## Density of states near the Fermi level and Fermi velocity across crystals of two elements

Table of density of states near the Fermi level and Fermi velocity for 17 crystals of two elements. The calculations were done in CP2K with rev-vdW-DF2. Before these calculations, all structures had been relaxed with PBEsol. The column for mean atomic mass is just taken from the formula, no calculation involved.

```
crystal,structure,DOS within 0.2 eV of the Fermi level (states/eV per atom),mean atomic mass (u),mean Fermi velocity (×10⁵ m/s)
WMo,Cmmm,0.55,139.9,7.8
CuO,P4_2/mmc,0.55,39.8,3.0
YRh,CsCl type,0.52,95.9,4.9
AlIn,Cmmm,0.46,70.9,14.5
Re3N,P-6m2,0.45,143.2,6.0
AlTl,Cmmm,0.44,115.7,13.6
AlGe,Cmmm,0.44,49.8,13.9
Al2Pt,P4/mmm,0.42,83.0,8.0
AlSi,Cmmm,0.41,27.5,13.8
Al2Rh,P4/mmm,0.41,52.3,7.3
AlSb,I-4m2,0.39,74.4,11.7
Al2Ru,P4/mmm,0.35,51.7,8.5
TaB2,P6/mmm,0.33,67.5,8.7
CuAu3,P4/mmm,0.27,163.6,10.1
ZnAu,NiAs type,0.25,131.2,10.7
GeSn,P-3m1,0.23,95.7,4.5
LiAl,Fd-3m,0.17,17.0,5.4
```

Of all crystals in the table, AlIn has the highest Fermi velocity (14.5 ×10⁵ m/s) and CuO the lowest Fermi velocity (3.0 ×10⁵ m/s). Fermi velocity and mean atomic mass look unrelated in this set, at least as far as we can tell from the table. AlTl and AlSi have nearly the same Fermi velocity (13.6 ×10⁵ m/s and 13.8 ×10⁵ m/s) but clearly different mean atomic masses: 115.7 u and 27.5 u. If we group the 9 crystals that contain aluminium on their own, their Fermi velocity averages 10.7 ×10⁵ m/s. The others average 7.0 ×10⁵ m/s.